### A data brief on crystals that contain hafnium: formation energy, density and volume per atom

The table below gives the formation energy, density and volume per atom of 15 crystals that contain hafnium, calculated with PBE in VASP. Calculations of this kind do not show whether all of these crystals can be made, and some of them exist only on paper.

```
crystal,structure,formation energy (eV/atom),density (g/cm³),volume per atom (Å³)
Zr3HfO8,P2,-3.4606,6.344,12.7
BaSrHfTiO6,P4/nmm,-3.2333,6.658,13.6
Zr2HfNbO8,I-42m,-3.1617,7.090,11.4
Hf2SiSnO8,Pmmm,-2.6799,7.521,11.6
Hf2SiSnO8,Cmm2,-2.7362,7.656,11.4
HfGeO4,Cmmm,-2.5176,7.743,11.3
HfTiW2O8,Pmma,-2.4640,8.559,11.7
HfTiGe2,Cmmm,-0.4529,8.753,17.6
Hf3TiSi2Ge2,Fmmm,-0.4438,9.194,17.7
HfTaAl2,P3m1,-0.0077,9.292,18.5
HfTaIn2Si2,P-3m1,0.2190,9.570,18.7
HfC,P3m1,-0.0090,9.681,16.3
HfC,zinc blende,-0.3693,9.880,16.0
ZrHf3C3N,Pmmm,-1.2319,11.275,12.5
HfTaC2,P4/nmm,-0.8406,13.458,11.8
```

Crystals with a higher formation energy tend to have a higher density as well. For HfTaAl2 and HfTaC2, the relation is reversed. The formation energy of HfTaAl2 is higher (-0.0077 eV/atom against -0.8406 eV/atom), but its density is lower (9.292 g/cm³ against 13.458 g/cm³). A further case is Hf3TiSi2Ge2 compared with ZrHf3C3N. Although Hf3TiSi2Ge2 has the higher formation energy (-0.4438 eV/atom versus -1.2319 eV/atom), its density is lower, at 9.194 g/cm³ versus 11.275 g/cm³. Of all entries, Zr3HfO8 shows the lowest density, 6.344 g/cm³, while HfTaC2 shows the highest, 13.458 g/cm³. The 4 crystals that contain carbon have a mean density of 11.073 g/cm³, while the others have a mean of 8.035 g/cm³.